This table contains Fermi velocity, density of states near the Fermi level and mean nearest-neighbour distance of 20 crystals of space group I4/mmm, computed at the PBEsol level with CP2K. The mean atomic mass was obtained from the formula, not from the calculations.

```
crystal,mean Fermi velocity (×10⁵ m/s),DOS within 0.2 eV of the Fermi level (states/eV per atom),mean atomic mass (u),mean nearest-neighbour distance (Å)
NbW2,8.3,0.4,153.5,2.745
Pt2Si,10.3,0.3,139.4,2.468
TiW2,4.5,0.9,138.5,2.699
LuAg2,6.4,0.4,130.2,2.955
TaPd3,5.4,0.3,125.1,2.747
Pd,4.2,1.5,106.4,2.694
NbPd3,4.6,0.5,103.0,2.753
ZrAg2,2.6,0.5,102.3,2.874
ZrPd2,4.1,0.6,101.4,2.802
TaNi2,4.3,0.4,99.4,2.568
TaGa3,3.8,0.2,97.5,2.678
CuPd3,2.5,1.3,95.7,2.691
AlCuPd2,9.9,0.2,75.8,2.623
Ti2Pd,4.3,0.6,67.4,2.715
NbNi3,4.0,0.4,67.2,2.544
Cu,10.6,0.3,63.5,2.466
Co,3.6,1.3,58.9,2.403
Mn2Al,2.2,0.9,45.6,2.390
Cr2Al,2.7,0.9,43.7,2.437
VSi2,5.0,0.4,35.7,2.547
```

LuAg2 shows the largest mean nearest-neighbour distance of the table and Mn2Al the smallest. In general, the mean nearest-neighbour distance is larger where the mean atomic mass is higher. An exception is seen for Pt2Si and Ti2Pd: Pt2Si has the higher mean atomic mass of the two (139.4 u against 67.4 u), yet its mean nearest-neighbour distance is smaller (2.468 Å against 2.715 Å).